# Table of films that contain nickel with density of states near the Fermi level and maximum atomic spin moment

The table lists density of states near the Fermi level and maximum atomic spin moment for 7 films that contain nickel. I calculated all values with PBEsol in FLEUR MaX-R8.1. All structures had been relaxed with PBE first.

| crystal | crystal structure | film | DOS within 0.2 eV of the Fermi level (states/eV per atom) | max. spin moment of an atom (μB) |
|---|---|---|---|---|
| Ni3Pt2(100) | – | 8 Å, Pt at the surface | 1.7 | 0.88 |
| Ni2Pt(100) | Immm | 4.0 Å | 1.9 | 0.88 |
| Ni3Pt(111) | Cu3Au type | 8.4 Å | 1.7 | 0.81 |
| FeNi2(111) | – | 12 Å, Fe at the surface | 1.5 | 2.58 |
| FeNiCu3(001) | – | 11 Å, Fe at the surface | 0.7 | 2.90 |
| Fe2Ni2Pt(001) | – | 13 Å, Pt at the surface | 1.0 | 2.84 |
| Co3Ni2PtIr2(100) | – | 10 Å, Pt at the surface | 1.4 | 1.84 |

The maximum atomic spin moment is largest for FeNiCu3(001), with 2.90 μB, and smallest for Ni3Pt(111), with 0.81 μB. Where the density of states near the Fermi level is higher, the maximum atomic spin moment is mostly smaller. One exception: Ni2Pt(100) has a higher density of states near the Fermi level than Ni3Pt(111), 1.9 states/eV per atom against 1.7 states/eV per atom, but its maximum atomic spin moment is larger, 0.88 μB against 0.81 μB. Averaged over the 3 crystals that contain iron, the maximum atomic spin moment is 2.77 μB. For the others it is 1.10 μB.